**Electron affinity, minimum direct gap, surface energy and ionisation energy of films that contain sodium**

The numbers in this table are calculated, not measured: electron affinity, minimum direct gap, surface energy and ionisation energy for 11 films that contain sodium, from PBEsol runs in VASP.

| crystal | crystal structure | film | electron affinity (eV) | minimum direct gap (eV) | surface energy (J/m²) | ionisation energy (eV) |
|---|---|---|---|---|---|---|
| CsNa3O2(100) | C2/m | 20.1 Å | 1.52 | 1.3 | 0.24 | 2.837 |
| Na6BiSb(11-20) | P-6m2 | 5.4 Å | 2.57 | 0.4 | 0.30 | 2.940 |
| KNaLi2Te2(110) | Pmma | 7.0 Å | 2.67 | 1.8 | 0.38 | 4.452 |
| Na2LiN3O6(010) | Imm2 | 10.3 Å | 2.90 | 2.4 | 0.19 | 5.227 |
| NaAgO2(100) | C2/m | 8.4 Å | 4.85 | 1.0 | 0.25 | 5.460 |
| NaAgBrCl(11-20) | R3m | 4.1 Å | 3.14 | 2.7 | 0.22 | 5.837 |
| Na2CdSnS4(001) | I-42m | 13.1 Å | 5.48 | 0.7 | 0.74 | 6.198 |
| Na3BrCl2(110) | I4/mmm | 11.4 Å | 1.89 | 4.7 | 0.15 | 6.533 |
| NaLiCl2(110) | P4/mmm | 5.4 Å | 1.54 | 5.4 | 0.14 | 6.941 |
| NaMgF3(100) | Pnma | 11.0 Å | 2.18 | 5.9 | 0.70 | 8.091 |
| NaBF4(100) | Cmcm | 3.4 Å | 1.54 | 7.6 | 0.13 | 9.165 |

In most cases the crystal with the larger minimum direct gap also has the higher ionisation energy. Not every pair follows it. For KNaLi2Te2(110) the minimum direct gap is 1.8 eV and for Na2CdSnS4(001) it is 0.7 eV, but the ionisation energy of KNaLi2Te2(110) (4.452 eV) is lower than that of Na2CdSnS4(001) (6.198 eV).